Crystals of space group I-4m2: volume per atom, maximum zone-centre phonon frequency without LO shift and elastic constant C44 from calculation

Listed here are 18 crystals of space group I-4m2 together with their volume per atom, maximum zone-centre phonon frequency without LO shift and elastic constant C44, which were obtained from SevenNet-l3i5 calculations in SevenNet.

```
crystal,volume per atom (Å³),"max. phonon at Γ, no LO shift (cm⁻¹)",C44 (GPa)
LaTaGe2O8,13.0,839.9,47.6
In3As2P,28.6,309.8,29.6
ZrSi2SnO8,11.2,968.8,80.8
CdHg4Te5,36.8,134.0,17.8
Be4HgTe5,25.3,462.4,24.7
AlCuRu2,13.6,289.6,34.9
TiTaO4,12.6,518.5,33.0
In3SbP2,29.7,317.7,28.0
Zr2TiSiO8,12.0,914.5,46.8
Si2Ge3Sn,24.2,337.4,30.4
MgCd2Se2S,27.7,281.4,22.9
Co2PtIr,13.0,214.8,142.8
Ge4Sn,25.8,220.8,20.6
LaTaSi2O8,12.0,1020.7,50.0
HfNbO4,14.0,527.8,23.2
GaCu2IN2,14.1,408.8,22.4
NbAlO4,11.9,646.2,48.6
Si2Ge3Pb,25.3,347.7,26.7
```

There is a general tendency for the volume per atom to be smaller where the elastic constant C44 is higher. An exception is In3As2P: its elastic constant C44 (29.6 GPa) is higher than that of GaCu2IN2 (22.4 GPa), yet its volume per atom, 28.6 Å³, is larger than that of GaCu2IN2 (14.1 Å³). The tendency is also broken by In3SbP2 and Ge4Sn, since In3SbP2, despite its higher elastic constant C44 (28.0 GPa, compared with 20.6 GPa for Ge4Sn), has a volume per atom of 29.7 Å³, which is larger than the 25.8 Å³ of Ge4Sn. At the upper end of the range of elastic constant C44 lies Co2PtIr with 142.8 GPa, and at the lower end CdHg4Te5 with 17.8 GPa. A similar elastic constant C44 does not guarantee a similar volume per atom: MgCd2Se2S and HfNbO4 have 22.9 GPa and 23.2 GPa, respectively, but 27.7 Å³ and 14.0 Å³.